Here are 17 point defects in crystals that contain indium. For each one we give the maximum shift of a host atom and outward shift of the neighbours, calculated with PBE in the unnamed plane-wave code.

| crystal | crystal structure | defect | max. shift of a host atom (Å) | mean outward shift of neighbours (Å) |
|---|---|---|---|---|
| GaInAs2 | Amm2 | Ga-on-In antisite (site 3 of 3), cell of 32 atoms | 0.142 | −0.13 |
| YSc4InN6 | C2 | In-on-Sc antisite (site 1 of 4), cell of 36 atoms | 0.086 | 0.06 |
| LiIn2CuSe4 | I-4 | Cu-on-In antisite (site 2 of 2), cell of 32 atoms | 0.185 | −0.18 |
| ScInSi2O7 | C2 | O vacancy (site 3 of 4), cell of 32 atoms | 0.344 | −0.34 |
| In6Sb2As3P | P3m1 | As-on-In antisite (site 1 of 6), cell of 36 atoms | 0.161 | −0.08 |
| ScIn2N3 | Cmc2_1 | Sc vacancy, cell of 23 atoms | 0.326 | 0.30 |
| BaSrIn2O5 | Cc | Ba-on-Sr antisite, cell of 36 atoms | 0.202 | 0.08 |
| Ga2In2AsP3 | Cmm2 | P vacancy (site 2 of 2), cell of 31 atoms | 0.495 | −0.12 |
| InPt5Pb | P4/mmm | Pb vacancy, cell of 27 atoms | 0.057 | −0.05 |
| In2SbAs | P-4m2 | As vacancy, cell of 31 atoms | 0.290 | −0.25 |
| YGa9In2N12 | P1 | Ga vacancy (site 4 of 9), cell of 23 atoms | 0.276 | 0.15 |
| In6SbAs5 | Pm | In vacancy (site 3 of 6), cell of 23 atoms | 0.314 | −0.23 |
| InAg3 | Cu3Au type | In vacancy, cell of 31 atoms | 0.054 | −0.05 |
| CsInWMoO8 | P3m1 | O vacancy (site 2 of 4), cell of 35 atoms | 0.264 | 0.26 |
| Al2GaInO6 | Cm | O vacancy (next to 1 Ga), cell of 29 atoms | 0.253 | −0.25 |
| In3Cu5O4 | P2 | In vacancy (3-fold site), cell of 23 atoms | 1.439 | −0.03 |
| GaIn2SbAs2 | P-3m1 | Sb vacancy, −0.8% biaxial strain in the (0001) plane, cell of 23 atoms | 0.086 | 0.07 |

The largest outward shift of the neighbours belongs to the Sc vacancy in ScIn2N3 (0.30 Å). The smallest outward shift of the neighbours belongs to the O vacancy in ScInSi2O7 (−0.34 Å). In this table, the maximum shift of a host atom and the outward shift of the neighbours show no clear relation. The mean outward shift of the neighbours is 0.17 Å for the 3 crystals that contain nitrogen. It is −0.09 Å for all the others.